**A comparison of electron affinity, ionisation energy and minimum direct gap across films that contain magnesium**

The electron affinity, ionisation energy and minimum direct gap shown below were computed for 8 films that contain magnesium using PBE in GPAW 26.7.0. All calculations start from crystal structures that were first relaxed with r2SCAN.

| crystal | crystal structure | film | electron affinity (eV) | ionisation energy (eV) | minimum direct gap (eV) |
|---|---|---|---|---|---|
| MgS(001) | rock salt | 15.5 Å | 2.64 | 5.5 | 3.1 |
| MgPbS2(010) | Pmmn | 8.5 Å | 3.20 | 4.6 | 1.7 |
| MgCdSeS(11-20) | P3m1 | 4.2 Å | 3.47 | 6.4 | 2.9 |
| MgTe(11-20) | wurtzite | 9.2 Å | 3.24 | 5.9 | 2.7 |
| MgF2(001) | Pa-3 | 7.4 Å | 2.45 | 8.1 | 5.6 |
| MgSe(001) | rock salt | 5.4 Å | 3.33 | 5.7 | 2.6 |
| Mg2PCl(11-20) | P-6m2 | 13.4 Å | 3.39 | 4.9 | 1.5 |
| MgCd2Te2Se(010) | Cm | 9.0 Å | 3.84 | 5.6 | 1.8 |

On the whole, the ionisation energy is higher where the minimum direct gap is larger, although the trend is not strict. An example of an exception is provided by MgS(001) and MgTe(11-20). The minimum direct gap is larger for MgS(001) (3.1 eV) than for MgTe(11-20) (2.7 eV), but the ionisation energy is lower for MgS(001), at 5.5 eV against 5.9 eV. In terms of minimum direct gap, the table spans from Mg2PCl(11-20), at 1.5 eV, up to MgF2(001), at 5.6 eV.